Crystals of three elements compared by mean nearest-neighbour distance and density

Values: mean nearest-neighbour distance and density of 11 crystals of three elements, obtained from SevenNet-l3i5+D3(BJ) calculations run in SevenNet 0.13.0. Unlike the other columns, the mean atomic mass is fixed by the formula.

| crystal | structure | mean atomic mass (u) | mean nearest-neighbour distance (Å) | density (g/cm³) |
|---|---|---|---|---|
| BiOF | Pbcm | 81 | 2.35 | 9.1 |
| WMoSe4 | P-6m2 | 99 | 2.53 | 8.2 |
| GaIn3N4 | Cm | 59 | 2.06 | 6.7 |
| GeSnO4 | P2_1/c | 43 | 1.93 | 6.5 |
| Zr3HfSe8 | P-4m2 | 90 | 2.69 | 6.4 |
| Cd2SeS | R3m | 84 | 2.57 | 5.2 |
| MgZn3O4 | Cm | 36 | 1.98 | 4.9 |
| Sr3SiO | Pnma | 61 | 2.67 | 4.0 |
| MgZnO2 | Cmmm | 30 | 1.96 | 4.0 |
| MgH2O2 | P-3m1 | 12 | 1.20 | 2.4 |
| TiSi3O8 | P3m1 | 22 | 1.63 | 1.9 |

At the extremes of mean nearest-neighbour distance stand Zr3HfSe8 with 2.69 Å and MgH2O2 with 1.20 Å. Broadly, mean nearest-neighbour distance and mean atomic mass rise together, so a larger mean nearest-neighbour distance usually means a higher mean atomic mass. The trend fails for Sr3SiO against WMoSe4. With the larger mean nearest-neighbour distance (2.67 Å against 2.53 Å), Sr3SiO has the lower mean atomic mass (61 u against 99 u).